### Computed change in volume per atom and distance to the site's neighbours across antimony-doped crystals that contain nitrogen

Here we collect 7 antimony-doped crystals that contain nitrogen and their change in volume per atom and distance to the site's neighbours. Every value was calculated with PBEsol, using GPAW.

| crystal | crystal structure | defect | change in volume (%) | mean distance to neighbours (Å) |
|---|---|---|---|---|
| SiGeSnN4 | Cm | Sb-doped, cell of 28 atoms | 0.71 | 2.089 |
| SiGe3Sn2N8 | Cm | Sb-doped, cell of 28 atoms | 3.47 | 2.094 |
| Hf3Sn3N8 | R-3m | Sb-doped, cell of 28 atoms | 0.25 | 2.149 |
| Ge3N4 | P6_3/m | Sb-doped, cell of 28 atoms | 2.62 | 2.036 |
| Si3Ge3N8 | Pm | Sb-doped, cell of 28 atoms | 3.94 | 2.055 |
| Si3N4 | P31c | Sb-doped, cell of 28 atoms | 4.54 | 2.024 |
| Al4As2PN | Cm | Sb-doped, cell of 32 atoms | 2.21 | 2.576 |

On the whole, the change in volume per atom and the distance to the site's neighbours move in opposite directions: a larger change in volume per atom tends to come with a smaller distance to the site's neighbours. The trend breaks for Sb-doped SiGe3Sn2N8 and Sb-doped SiGeSnN4. Sb-doped SiGe3Sn2N8 has a change in volume per atom of 3.47 % and Sb-doped SiGeSnN4 one of 0.71 %, yet the distance to the site's neighbours is 2.094 Å for Sb-doped SiGe3Sn2N8 and 2.089 Å for Sb-doped SiGeSnN4, so larger for Sb-doped SiGe3Sn2N8. The 3 crystals that contain tin have a mean change in volume per atom of 1.48 %, the others one of 3.33 %.